Calculated band gaps for crystals that contain tellurium

Calculated band gaps for 9 crystals that contain tellurium (PBE, the unnamed code). The column of mean atomic mass was worked out from the formulae, not calculated.

```
crystal,band gap (eV),mean atomic mass (u)
BaTe (zinc blende),2.56,132.5
BiSbTe2S (P4/mmm),0.00,123.6
GaBiTe2Se (P-6m2),0.00,122.6
Ba2TeS (P4/mmm),1.79,108.6
Ge3SnTe4 (R3m),0.14,105.9
Bi2Te2O3 (I4/mmm),0.00,103.0
Ru3TeC (Pm-3m),0.00,88.6
SrB2Te4 (I422),0.36,88.5
Mg2Zn3Te5 (R3m),1.27,88.3
```

In this table the mean atomic mass and the band gap show no clear relation. Similar mean atomic mass, different band gap: Ru3TeC has 88.6 u and 0.00 eV, Mg2Zn3Te5 has 88.3 u and 1.27 eV. Averaged over the 3 crystals that contain bismuth, the band gap is 0.00 eV. The remaining crystals average 1.02 eV.